In this table you will find 8 crystals that contain lead. I computed their mean nearest-neighbour distance, density and formation energy with PET-OMAD-S, running UPET. The column with the mean atomic mass needs no calculation, since the formula already fixes it.

| crystal | structure | mean nearest-neighbour distance (Å) | mean atomic mass (u) | density (g/cm³) | formation energy (eV/atom) |
|---|---|---|---|---|---|
| SnPb2C | P-4m2 | 2.532 | 136.3 | 8.7 | 0.9253 |
| Li2Pb5 | P4/mbm | 3.140 | 150.0 | 9.3 | −0.1235 |
| Hg4PbSe2S3 | I4mm | 2.663 | 126.4 | 9.3 | −0.1397 |
| HgPbSe2 | P-4m2 | 2.738 | 141.4 | 7.0 | −0.2185 |
| CsAgPb2I6 | P4/mmm | 3.293 | 141.7 | 5.1 | −0.5898 |
| SnPb | CsCl type | 3.312 | 163.0 | 9.7 | 0.0334 |
| IrPb | P6/mmm | 2.810 | 199.7 | 15.7 | 0.3509 |
| V10SiPbB4 | I422 | 2.180 | 49.2 | 7.0 | −0.4829 |

If I compare two crystals from the table, the one with the larger mean nearest-neighbour distance more often than not has the higher mean atomic mass. Not every pair fits. For CsAgPb2I6 and IrPb the mean nearest-neighbour distance is 3.293 Å and 2.810 Å, the mean atomic mass 141.7 u and 199.7 u, so CsAgPb2I6 has the lower mean atomic mass in spite of its larger mean nearest-neighbour distance. If we sort the table by mean nearest-neighbour distance, V10SiPbB4 comes at one end with 2.180 Å and SnPb at the other with 3.312 Å.